For 18 crystals that contain zinc, the band gaps were calculated with HSE06@PBE, using GPAW. The results are gathered in the table below. The crystal structures were relaxed beforehand with PBEsol, a different method from the one used for these values. We should keep in mind that the mean atomic mass is taken from the formula. It is not a calculated result.

| crystal | structure | mean atomic mass (u) | band gap (eV) |
|---|---|---|---|
| ZnAl4CdO8 | F-43m | 29.6 | 4.95 |
| ZnAlGaO4 | Imma | 32.3 | 5.03 |
| Mg3ZnS4 | Cmmm | 33.3 | 2.28 |
| Ca2ZnMoO6 | I4/m | 33.7 | 4.20 |
| ZnGeO3 | R3c | 37.2 | 3.49 |
| MgZn5O6 | R3 | 37.3 | 2.98 |
| Zn4SiSnO8 | C2/m | 38.3 | 3.24 |
| MgZn4CdO6 | P3m1 | 41.2 | 1.80 |
| Mg2Zn4GaIn3O12 | Pm | 41.7 | 2.42 |
| ZnGa2S4 | I-4 | 47.6 | 3.53 |
| Zn6SeS5 | P-4m2 | 52.6 | 3.09 |
| ZnCd3S4 | Cmmm | 66.4 | 1.09 |
| Cs2ZnCdO3 | Pc | 70.2 | 2.53 |
| MgZn2CdSe4 | Amm2 | 72.9 | 2.20 |
| Zn5CdTe3Se3 | P31m | 88.3 | 1.48 |
| Mg2Zn3HgTe6 | P3m1 | 100.9 | 1.35 |
| MgZn2Cd3Te6 | P31m | 104.8 | 1.92 |
| ZnHgPI | Pmm2 | 106.0 | 2.09 |

The mean atomic mass and the band gap tend to move in opposite directions: where the mean atomic mass is higher, the band gap is mostly smaller. An exception is ZnGa2S4. Its mean atomic mass (47.6 u) is higher than that of Mg3ZnS4 (33.3 u), while its band gap (3.53 eV) is larger than that of Mg3ZnS4 (2.28 eV). The band gap of ZnAlGaO4, 5.03 eV, is the largest in the table, while that of ZnCd3S4, 1.09 eV, is the smallest.